Band gaps for a set of crystals with the zinc-blende structure

Calculations with HSE06 in VASP have given us the band gaps of 9 crystals with the zinc-blende structure, which are set out in the table below. The geometries entering these calculations come from an earlier relaxation with PBEsol. No calculation stands behind the mean atomic mass, which we obtained from the formula of each crystal.

| crystal | band gap (eV) | mean atomic mass (u) |
|---|---|---|
| NiSe | 0.0 | 68.8 |
| HgSe | 0.0 | 139.8 |
| BiP | 0.0 | 120.0 |
| SnC | 1.7 | 65.4 |
| BAs | 1.9 | 42.9 |
| CuBr | 2.2 | 71.7 |
| SiC | 2.3 | 20.0 |
| GeC | 2.4 | 42.3 |
| ScN | 3.6 | 29.5 |

- Looking across the table, the mean atomic mass and the band gap mostly move in opposite directions, so that a higher mean atomic mass usually comes with a smaller band gap.
- The comparison between CuBr and SnC runs the other way. Although the mean atomic mass of CuBr is higher, at 71.7 u against 65.4 u, its band gap is larger, at 2.2 eV against 1.7 eV.
- The values SiC 2.3 eV, GeC 2.4 eV, SnC 1.7 eV, where one element is replaced by the next one down its group, show no steady trend in the band gap.